Calculated maximum shift of a host atom and defect formation energy for point defects in crystals that contain sulfur

The table lists maximum shift of a host atom and defect formation energy for 11 point defects in crystals that contain sulfur. All values were calculated with r2SCAN in the unnamed plane-wave code.

| crystal | crystal structure | defect | max. shift of a host atom (Å) | defect formation energy (eV) |
|---|---|---|---|---|
| MgS | rock salt | Mg interstitial, cell of 55 atoms | 0.4 | 5.8 |
| GaInS3 | R3c | Ga vacancy, cell of 39 atoms | 0.2 | 4.9 |
| KBiS2 | R-3m | Bi vacancy, cell of 27 atoms | 0.2 | 4.8 |
| TaSnS2 | P6_3/mmc | Ta vacancy, cell of 31 atoms | 0.1 | 4.6 |
| Zn5Cd2Se2S5 | R3m | Zn vacancy (site 1 of 5), cell of 41 atoms | 0.2 | 4.5 |
| In5AgSe4S4 | P-42m | In vacancy (next to 4 S), cell of 27 atoms | 0.1 | 4.3 |
| ZnCd5Se2S4 | Cm | Cd vacancy (site 4 of 5), cell of 23 atoms | 0.2 | 4.3 |
| MgZn5S6 | Cm | S vacancy (site 1 of 6), cell of 35 atoms | 0.6 | 4.2 |
| TiSn3SeS7 | – | Sn vacancy (next to 5 S and 1 Se), sheet, cell of 35 atoms | 1.2 | 3.5 |
| MgZn3Hg2S6 | Cm | Zn interstitial, cell of 25 atoms | 1.4 | 1.1 |
| Hf3SnSe2S6 | – | Se-on-S antisite (next to 2 Hf and 1 Sn), sheet, cell of 36 atoms | 0.1 | 0.3 |

The Mg interstitial in MgS has the highest defect formation energy in the table, at 5.8 eV. The Se-on-S antisite in Hf3SnSe2S6 has the lowest defect formation energy, at 0.3 eV. In this table, defect formation energy and maximum shift of a host atom show no clear relation.